## Table of minimum optical phonon frequency, lattice parameter a and density of states near the Fermi level for crystals of space group Pm-3m

I calculated the minimum optical phonon frequency, lattice parameter a and density of states near the Fermi level of 10 crystals of space group Pm-3m with PBEsol, using the unnamed code, and the values are collected in the table below.

| crystal | min. optical phonon at Γ (cm⁻¹) | a (Å) | DOS within 0.2 eV of the Fermi level (states/eV per atom) |
|---|---|---|---|
| MgHf3N4 | 139.67 | 4.47 | 0.15 |
| Sc3NbN4 | 228.31 | 4.42 | 0.20 |
| Zr3HfN4 | 166.56 | 4.54 | 0.32 |
| HfNb3CN3 | 132.41 | 4.43 | 0.46 |
| Ti3CdC | 161.23 | 4.19 | 0.69 |
| Sr3MgO | 88.81 | 5.24 | 0.78 |
| MgNi3C | 137.84 | 3.77 | 0.87 |
| Sr3GaO | 72.73 | 5.07 | 1.01 |
| Y3MgN | 118.54 | 4.82 | 1.07 |
| Ru4N | -164.17 | 3.94 | 1.08 |

I see a general trend: a higher minimum optical phonon frequency usually comes with a lower density of states near the Fermi level. Zr3HfN4 and MgHf3N4 don't fit the trend. Although Zr3HfN4 has the higher minimum optical phonon frequency (166.56 cm⁻¹ versus 139.67 cm⁻¹), its density of states near the Fermi level is higher: 0.32 states/eV per atom against 0.15 states/eV per atom.

For the 3 crystals that contain hafnium I get a mean density of states near the Fermi level of 0.31 states/eV per atom, against 0.81 states/eV per atom for all the others. With a minimum optical phonon frequency of 139.67 cm⁻¹, MgHf3N4 is close to MgNi3C at 137.84 cm⁻¹. Their densities of states near the Fermi level, though, are 0.15 states/eV per atom and 0.87 states/eV per atom. Of all the crystals here, Ru4N has the highest density of states near the Fermi level, 1.08 states/eV per atom, and MgHf3N4 the lowest density of states near the Fermi level, 0.15 states/eV per atom. A quick word on the phonon frequencies in the table: where a value is negative, it stands for an imaginary frequency, and that tells us the structure isn't stable as it stands.